Listed below are the minimum optical phonon frequency, mean nearest-neighbour distance, elastic constant C13 and elastic constant C33 of 14 crystals of four elements. All values were calculated at the MACE-MPA-0 level, with MACE 0.3.16 used throughout.

| crystal | structure | min. optical phonon at Γ (cm⁻¹) | mean nearest-neighbour distance (Å) | C13 (GPa) | C33 (GPa) |
|---|---|---|---|---|---|
| Lu2GaInO6 | P-3m1 | -142.7 | 2.151 | 72.3 | 195.8 |
| Hg2Sn2Te3Se | P4/mmm | -70.2 | 3.059 | 24.1 | 59.6 |
| Zr2Hf2SnS10 | R-3m | 26.3 | 2.587 | 40.9 | 31.1 |
| Ga5SbAs2P2 | R3m | 39.1 | 2.441 | 36.4 | 126.8 |
| CeGaNi2As | I4mm | 48.1 | 2.532 | 81.0 | 142.4 |
| FeCo2Ni2Pt3 | P4mm | 55.9 | 2.587 | 182.8 | 246.1 |
| Y4AlPd4Bi | P4/m | 56.0 | 2.863 | 69.8 | 91.7 |
| HfV5CN5 | P3m1 | 66.7 | 2.112 | 222.5 | 497.9 |
| CoNiRuSi6 | P3m1 | 72.0 | 2.339 | 142.1 | 251.2 |
| BaNiCuP2 | I-4m2 | 78.3 | 2.510 | 53.0 | 94.2 |
| Li2Mn3CdO8 | R-3m | 91.2 | 1.939 | 35.3 | 128.4 |
| Li2Fe2AsP | P4mm | 138.4 | 2.386 | 40.8 | 108.6 |
| TiTaNbC3 | I4mm | 144.5 | 2.193 | 146.3 | 668.3 |
| AlCoCuRu | P4mm | 157.2 | 2.508 | 160.9 | 230.1 |

Where the elastic constant C33 is higher, the elastic constant C13 is mostly higher too. A departure from this tendency is seen for Li2Mn3CdO8 and Y4AlPd4Bi. Although the elastic constant C33 of Li2Mn3CdO8 (128.4 GPa) is higher than that of Y4AlPd4Bi (91.7 GPa), its elastic constant C13 is lower, at 35.3 GPa against 69.8 GPa.

By convention, imaginary frequencies are listed in the table with a negative sign, and a structure for which they appear is not stable in this form. Whether all of these crystals can be made is not shown by calculations of this kind, and some of them exist only on paper.